### Formation energy, minimum direct gap and volume per atom of crystals of space group I-4m2

The table covers 13 crystals of space group I-4m2. Its columns give the formation energy, minimum direct gap and volume per atom, as calculated with r2SCAN in VASP. The mean atomic mass comes from the formula alone, not from the calculations.

```
crystal     formation energy (eV/atom)  mean atomic mass (u)  minimum direct gap (eV)  volume per atom (Å³)
Ga3SbAs2                       -0.3500                    80                      0.4                  24.7
Si2Ge3Sn                        0.0673                    65                      0.4                  23.6
YAlIn2N4                       -0.6723                    50                      0.6                  12.3
LuSc2AlN4                      -1.8293                    43                      0.6                  11.3
AlGa2SbAs2                     -0.4058                    73                      0.7                  24.8
Sc3Ti2N3O4                     -2.4650                    28                      0.8                  11.4
KLiHgTe2                       -0.8729                   100                      1.0                  31.3
CaMgNCl                        -1.3388                    28                      2.0                  17.1
Al2InAsP2                      -0.5728                    51                      2.1                  22.9
Sc3Si2N3O4                     -2.3546                    25                      2.6                   9.5
Mg5Se2S3                       -1.5746                    38                      3.6                  24.0
Hf2SiSnO8                      -3.0408                    53                      4.2                  11.9
Hf2TiSiO8                      -3.5163                    47                      4.2                  11.4
```

The minimum direct gap and the formation energy tend to move in opposite directions. A larger minimum direct gap usually goes with a lower formation energy. The tendency does not hold for Al2InAsP2 and LuSc2AlN4. The minimum direct gap of Al2InAsP2 is larger: 2.1 eV against 0.6 eV. But its formation energy is higher: -0.5728 eV/atom against -1.8293 eV/atom. The 4 crystals that contain oxygen have a mean minimum direct gap of 3.0 eV. The others have a mean of 1.3 eV.